We ran PBEsol calculations in Quantum ESPRESSO for 14 crystals that contain platinum. The table shows the resulting maximum atomic spin moments. Before these calculations, the structures were relaxed with a different method, PBE. Note the difference: the mean atomic mass is not computed. It is fixed by the formula.

| crystal | structure | mean atomic mass (u) | max. spin moment of an atom (μB) |
|---|---|---|---|
| Mn3Pt | Cu3Au type | 90 | 0.65 |
| Fe2Ni9Pt | P4/mmm | 70 | 2.91 |
| Ni2PdPt | P4/mmm | 105 | 0.82 |
| MnFePt6 | P4/mmm | 160 | 3.84 |
| Ni9PdPt2 | Cmmm | 85 | 0.79 |
| MnPt3 | Cu3Au type | 160 | 3.79 |
| Fe2PdPt | P4/mmm | 103 | 3.02 |
| MnFeNi9Pt | P3m1 | 70 | 3.32 |
| TiPdPt2 | P4mm | 136 | 0.00 |
| V2NiPt3Si2 | Pm | 100 | 0.67 |
| Ni9PdPt2 | P4/mmm | 85 | 0.77 |
| FeNi9Pt2 | Cmmm | 81 | 2.94 |
| MnFe2Ni7Pt2 | Pmmm | 81 | 3.44 |
| VNiPt2Si2 | Pmc2_1 | 93 | 1.33 |

The maximum atomic spin moment spans from 0.00 μB for TiPdPt2 to 3.84 μB for MnFePt6. In this table, mean atomic mass and maximum atomic spin moment show no clear relation. Of the crystals listed, 6 contain iron. Their maximum atomic spin moment averages 3.25 μB, against 1.10 μB for the others. Compare Ni2PdPt and Fe2PdPt. The mean atomic mass is nearly equal (105 u and 103 u). The maximum atomic spin moment, however, is 0.82 μB and 3.02 μB.